Below are the Fermi velocity and density of states near the Fermi level of 6 crystals with the rock-salt structure that contain tellurium. The values come from PBEsol calculations done in FLEUR, not from measurement. We did not relax the structures with the same method: that step was done with PBE. No calculation was needed for the mean atomic mass, which is given by the formula.

| crystal | mean Fermi velocity (×10⁵ m/s) | mean atomic mass (u) | DOS within 0.2 eV of the Fermi level (states/eV per atom) |
|---|---|---|---|
| ScTe | 5.42 | 86.3 | 0.787 |
| YTe | 7.58 | 108.3 | 0.604 |
| TbTe | 0.54 | 143.3 | 6.138 |
| InTe | 9.30 | 121.2 | 0.503 |
| MnTe | 5.27 | 91.3 | 0.636 |
| ZnTe | 6.32 | 96.5 | 0.513 |

Of all entries, InTe has the highest Fermi velocity (9.30 ×10⁵ m/s), while TbTe has the lowest (0.54 ×10⁵ m/s). As a rule, the density of states near the Fermi level tends to be lower where the Fermi velocity is higher. An example that does not fit is ScTe, whose Fermi velocity (5.42 ×10⁵ m/s) is higher than that of MnTe (5.27 ×10⁵ m/s), although its density of states near the Fermi level (0.787 states/eV per atom) is higher than that of MnTe (0.636 states/eV per atom).